Computed values: elastic constant C13, mean nearest-neighbour distance and elastic constant C12 of crystals that contain lead

This table holds calculated elastic constant C13, mean nearest-neighbour distance and elastic constant C12 for 17 crystals that contain lead. The method was PET-OMat-S, run in UPET. Unlike the other columns, the mean atomic mass is fixed by the formula. It was not calculated.

```
crystal	mean atomic mass (u)	C13 (GPa)	mean nearest-neighbour distance (Å)	C12 (GPa)
Ru2SnPbO6 (P4/mmm)	62.4	128	2.146	129.45
HfFe2PbO6 (R3)	59.3	76	2.050	120.82
Fe4Si3Pb (R3)	64.4	84	2.350	83.70
GePbC2 (P6_3mc)	76.0	48	2.068	72.38
Si3Pb2C5 (P3m1)	55.9	62	1.987	71.42
MoSnPbC (P3m1)	108.5	28	2.263	57.30
Fe12SnPbBi2 (P-6m2)	88.4	58	2.554	52.58
SnPb4Se5 (I4/mmm)	134.2	11	3.070	46.21
Pb4TeSe2S (P4/mmm)	143.3	11	3.047	44.94
Si5Pb3C4 (P3m1)	67.5	30	2.068	44.09
La2Pb (P6_3/mmc)	161.7	23	3.373	43.87
CdPb4Te4Se (R3m)	153.1	30	3.163	38.01
CdPb2Te2Se (I4/mmm)	143.5	14	2.889	31.31
MgPb2Se2S (P-3m1)	104.8	40	2.896	31.00
Si5Ge5Pb2 (P3m1)	76.5	33	2.457	30.19
Mg4PbSb2P2 (P4/mmm)	67.8	26	2.707	27.23
Li2MgGe2Pb (R3m)	65.1	22	2.715	25.11
```

Crystals with a larger mean nearest-neighbour distance mostly have a lower elastic constant C13. Check Fe12SnPbBi2 and Si5Pb3C4 for yourself. Fe12SnPbBi2 has the larger mean nearest-neighbour distance (2.554 Å, against 2.068 Å for Si5Pb3C4), yet its elastic constant C13 (58 GPa) is higher than that of Si5Pb3C4 (30 GPa). Averaged over the 3 crystals that contain iron, the elastic constant C13 is 73 GPa. Averaged over the others, it is 36 GPa.